This memo covers 8 films that contain oxygen. For each one the table gives the surface energy, electron affinity and minimum direct gap, calculated with PBE in the unnamed code.

| crystal | crystal structure | film | surface energy (J/m²) | electron affinity (eV) | minimum direct gap (eV) |
|---|---|---|---|---|---|
| SnO2(0001) | P3_221 | 10.6 Å | 0.46 | 5.69 | 1.78 |
| GeO2(110) | rutile | 9.5 Å | 0.88 | 6.43 | 1.20 |
| Al2O3(100) | C2/m | 11.6 Å | 0.61 | 2.61 | 4.44 |
| La2O3(0001) | P-3m1 | 12.4 Å | 0.63 | 1.53 | 4.10 |
| AlGaTeO6(100) | P-42_1m | 6.9 Å | 1.10 | 6.56 | 1.22 |
| HfO2(100) | P4_2/nmc | 3.6 Å | 0.82 | 2.26 | 4.00 |
| TiZnO3(010) | Pna2_1 | 5.1 Å | 0.88 | 3.53 | 2.96 |
| LiNbO3(10-11) | R-3 | 8.7 Å | 0.63 | 3.64 | 3.76 |

Sorting the table by electron affinity puts most crystals in roughly the reverse order by minimum direct gap, so a larger electron affinity usually means a smaller minimum direct gap. One exception is Al2O3(100): its electron affinity is larger than that of La2O3(0001) (2.61 eV against 1.53 eV), yet its minimum direct gap is larger (4.44 eV against 4.10 eV).